Listed below are the mean nearest-neighbour distance and minimum direct gap of 6 crystals that contain sulfur, as calculated with PBE+U in Quantum ESPRESSO 7.5. Keep in mind that the mean atomic mass comes from the chemical formula, not from the calculations.

```
crystal          mean nearest-neighbour distance (Å)  minimum direct gap (eV)  mean atomic mass (u)
CdZnS2 (R3m)                                   2.416                     1.29                    60
LaCuSO (P4/nmm)                                2.420                     2.18                    63
ZnBeS2 (R3m)                                   2.173                     3.19                    35
ScCuS2 (P3m1)                                  2.380                     1.89                    43
ZnHgS2 (P3m1)                                  2.422                     0.36                    83
Zn4SeS3 (P-43m)                                2.383                     1.81                    55
```

Every crystal has the same rank in mean nearest-neighbour distance as in mean atomic mass. A similar mean nearest-neighbour distance does not guarantee a similar mean atomic mass. LaCuSO and ZnHgS2 have 2.420 Å and 2.422 Å, but 63 u and 83 u. The largest mean nearest-neighbour distance in the table belongs to ZnHgS2, with 2.422 Å, and the smallest to ZnBeS2, with 2.173 Å.